Entries: 7 sheets that contain germanium. Columns: interlayer binding energy, layer spacing and mean nearest-neighbour distance, as calculated with LDA in CP2K 2026.2.

```
crystal,form,binding energy of the two layers (J/m²),layer spacing (Å),mean nearest-neighbour distance (Å)
GeSb2S4,"parallel, S over Sb",0.2378,12.4839,2.6256
ScGe2SbSe5,"turned 180°, Se over a deeper Se",0.1933,15.7764,2.7086
Sc2GeTe2Se2,"turned 180°, Se over Se",0.1696,13.6302,2.6801
GeIBr,"turned 180°, I over I",0.1490,6.3957,2.8477
GeSb2Se4,"parallel, Se over Se",0.1285,13.6898,2.7471
GeBi2Te4,"parallel, Te over Te",0.1112,14.9053,2.9908
Al2GeI2,"parallel, I over I",0.0794,10.4882,2.7159
```

- GeSb2S4 has the highest interlayer binding energy (0.2378 J/m²), Al2GeI2 the lowest (0.0794 J/m²).
- Crystals with a larger mean nearest-neighbour distance mostly have a lower interlayer binding energy.
- The comparison between GeIBr and Al2GeI2 breaks the pattern. The mean nearest-neighbour distance is 2.8477 Å for GeIBr and 2.7159 Å for Al2GeI2, but the interlayer binding energy of GeIBr, 0.1490 J/m², is higher than the 0.0794 J/m² found for Al2GeI2.
- Mean interlayer binding energy: 0.1865 J/m² for the 3 crystals that contain antimony, 0.1273 J/m² for the rest.
- With almost equal mean nearest-neighbour distance, 2.7086 Å for ScGe2SbSe5 and 2.7159 Å for Al2GeI2, the two still differ clearly in interlayer binding energy, at 0.1933 J/m² and 0.0794 J/m².